The distance to the site's neighbours, maximum gap near the Fermi level and change in volume per atom tabulated here were calculated for 12 point defects in crystals that contain zinc. The calculations used LDA and were run in CP2K 2026.2.

| crystal | crystal structure | defect | mean distance to neighbours (Å) | max. gap near the Fermi level (eV) | change in volume (%) |
|---|---|---|---|---|---|
| ZnCdTeSe | Pmm2 | 12.5% In | 2.755 | 0.32 | 1.1 |
| ZnTe | P6_422 | Cd-doped, cell of 24 atoms | 2.789 | 0.50 | 1.7 |
| CaZn3O4 | R3m | 25% F | 2.135 | 0.55 | 6.9 |
| ZnCu2GeS4 | Pmn2_1 | Ga-doped, cell of 32 atoms | 2.264 | 0.66 | 0.1 |
| ZnIn2Se4 | I-4 | 25% Cd, +0.75% biaxial strain in the (001) plane | 2.609 | 0.85 | −1.6 |
| ZnSe | wurtzite | 8.33% Al, +2% biaxial strain in the (0001) plane | 2.452 | 0.88 | 0.2 |
| Zn3CdTe4 | Pm | 8.33% Al | 2.648 | 0.98 | 1.2 |
| MgZn5O6 | R3 | 16.7% Cl | 2.417 | 1.27 | 12.3 |
| MgZnO2 | P3m1 | 12.5% Ga | 1.897 | 1.40 | 0.9 |
| Mg2ZnO3 | P3m1 | 8.33% Al | 1.796 | 1.49 | −0.1 |
| ZnAl4CdO8 | F-43m | 25% Ge | 2.048 | 1.98 | 5.1 |
| Mg3Zn5S8 | Pm | Cd-doped, cell of 32 atoms | 2.487 | 2.11 | 1.7 |

At 12.3 %, the change in volume per atom of MgZn5O6 with 16.7% Cl exceeds that of every other entry, and at −1.6 %, the change in volume per atom of ZnIn2Se4 with 25% Cd is below all the rest. The maximum gap near the Fermi level and the change in volume per atom do not appear to be related in any consistent way here. Splitting the table, the 5 entries that contain oxygen average 5.0 % in change in volume per atom, compared with 0.6 % for the others.